## Estimated Vickers hardness, elastic constant C44 and minimum optical phonon frequency of crystals of space group P-43m

Values for estimated Vickers hardness, elastic constant C44 and minimum optical phonon frequency of 11 crystals of space group P-43m come from PET-OMat-S calculations run in UPET.

```
crystal,estimated Vickers hardness (GPa),C44 (GPa),min. optical phonon at Γ (cm⁻¹)
Ga4Sb3As,5,38.2,54.5
Al4Sb3As,5,38.6,66.8
GaIn3P4,5,44.2,63.6
Al4SbAs3,5,46.0,80.2
Si5Sn3,6,47.0,67.4
In3BP4,6,49.6,72.5
Al4As3P,6,53.0,97.9
Si3Ge4Sn,7,53.9,70.1
Si7Sn,8,61.9,97.6
Si7Ge,9,71.0,125.7
Ge5C3,13,106.8,135.7
```

At 106.8 GPa, the elastic constant C44 of Ge5C3 is the highest here. The elastic constant C44 of Ga4Sb3As, 38.2 GPa, is the lowest. Crystals with a higher elastic constant C44 mostly have a higher estimated Vickers hardness too. The 3 crystals that contain germanium have a mean elastic constant C44 of 77.2 GPa, the others 47.3 GPa.